For 16 crystals that contain tin, I calculated the longitudinal speed of sound and Young's modulus with PET-OMat-S in UPET 0.3.1, and the results are in the table below.

```
crystal,longitudinal speed of sound (km/s),Young's modulus (GPa)
Si5SnC6 (Cm),9.900,366.6
MgSnO3 (R-3),6.614,186.6
Si5GeSnC3 (Cm),6.491,151.3
Pt3Sn (Cu3Au type),3.915,150.7
Si8GeSnC2 (Cm),6.767,129.1
Si20Ge2SnPb (P1),6.624,123.7
Si5Ge6Sn (Cm),5.553,113.5
Si4GeSn (P3m1),5.979,111.6
FeSn (CsCl type),4.569,111.4
ZrAl2Sn (Pmm2),5.027,108.3
NiPdSn2 (Pmc2_1),3.938,85.2
Fe3Co4Ni2Sn3 (P-3m1),4.467,67.5
NiAuSn2 (R3),3.514,66.1
AlCu2Sn3 (Fmm2),3.501,51.4
InCuSn2 (P-3m1),2.891,34.2
CdSnSb2 (R3m),2.982,27.6
```

Si5SnC6 has the highest Young's modulus in the table, at 366.6 GPa, and CdSnSb2 the lowest, at 27.6 GPa. Crystals with a higher longitudinal speed of sound mostly have a higher Young's modulus as well, though not in every case. Against this, Si4GeSn has a higher longitudinal speed of sound than Pt3Sn (5.979 km/s against 3.915 km/s), while its Young's modulus is lower: 111.6 GPa against 150.7 GPa. Averaged over the 3 crystals that contain carbon, the Young's modulus comes to 215.7 GPa. For the rest it is 95.2 GPa.